**Crystals of two elements: longitudinal speed of sound, density and volume per atom**

SOGGA calculations in VASP 6.6.1 supplied the longitudinal speed of sound, density and volume per atom of the 10 crystals of two elements in the following table. Mean atomic masses were obtained from the formulae rather than computed.

| crystal | longitudinal speed of sound (km/s) | mean atomic mass (u) | density (g/cm³) | volume per atom (Å³) |
|---|---|---|---|---|
| NiSe (NiAs type) | 4.91 | 69 | 7.87 | 14.53 |
| Nb3W (Fm-3m) | 5.04 | 116 | 11.43 | 16.80 |
| MnSe (NiAs type) | 3.76 | 67 | 6.59 | 16.87 |
| HfSe (NiAs type) | 4.87 | 129 | 11.61 | 18.42 |
| ZrSe (NiAs type) | 5.80 | 85 | 7.41 | 19.07 |
| InP (rock salt) | 4.85 | 73 | 6.05 | 20.02 |
| InAs (rock salt) | 4.03 | 95 | 7.08 | 22.24 |
| PtPb2 (fluorite) | 2.85 | 203 | 13.62 | 24.77 |
| HgS (wurtzite) | 3.28 | 116 | 7.67 | 25.19 |
| HgSe (wurtzite) | 2.97 | 140 | 8.10 | 28.66 |

Sorting the table by longitudinal speed of sound shows the volume per atom decreasing for the most part. An exception is ZrSe: its longitudinal speed of sound is higher than that of NiSe (5.80 km/s against 4.91 km/s), yet its volume per atom is larger (19.07 Å³ against 14.53 Å³). ZrSe shows the highest longitudinal speed of sound in the table (5.80 km/s), PtPb2 the lowest (2.85 km/s).